### Computed density, band gap, minimum optical phonon frequency and mean nearest-neighbour distance for crystals of space group I-42m

The table below lists the density, band gap, minimum optical phonon frequency and mean nearest-neighbour distance of 9 crystals of space group I-42m, all calculated with LDA in CP2K 2026.2.

```
crystal     density (g/cm³)  band gap (eV)  min. optical phonon at Γ (cm⁻¹)  mean nearest-neighbour distance (Å)
Si7Sn                 3.125          0.444                            109.5                                2.358
K2GaInSe4             4.731          1.827                             69.8                                2.668
Rb2GaInSe4            5.094          1.859                             63.6                                2.689
ZnCu2GeTe4            6.126          0.000                             53.8                                2.548
Cs2GaInSe4            5.286          1.770                             49.8                                2.715
Cu2HgGeTe4            6.837          0.000                             38.6                                2.579
Cu2HgPbTe4            7.316          0.000                             38.6                                2.616
TiCu2HgTe4            6.646          0.000                             36.0                                2.584
GaInTl2Se4            7.403          0.164                             15.9                                2.667
```

In most cases, a crystal with a higher density showed a smaller band gap. One case ran the other way: GaInTl2Se4, with the higher density (7.403 g/cm³ against 6.126 g/cm³ for ZnCu2GeTe4), had a band gap of 0.164 eV, larger than the 0.000 eV of ZnCu2GeTe4. The 4 crystals that contain indium had a mean band gap of 1.405 eV. The others had a mean of 0.089 eV. The band gap did not follow a single direction down the group: K2GaInSe4 1.827 eV, Rb2GaInSe4 1.859 eV, Cs2GaInSe4 1.770 eV. The band gaps were calculated with LDA, which usually gives smaller values than measurement. With LDA, calculated volumes usually came out a little small and the densities correspondingly a little high. Whether every one of these crystals can actually be made was not settled by the calculations, and some are known only on paper.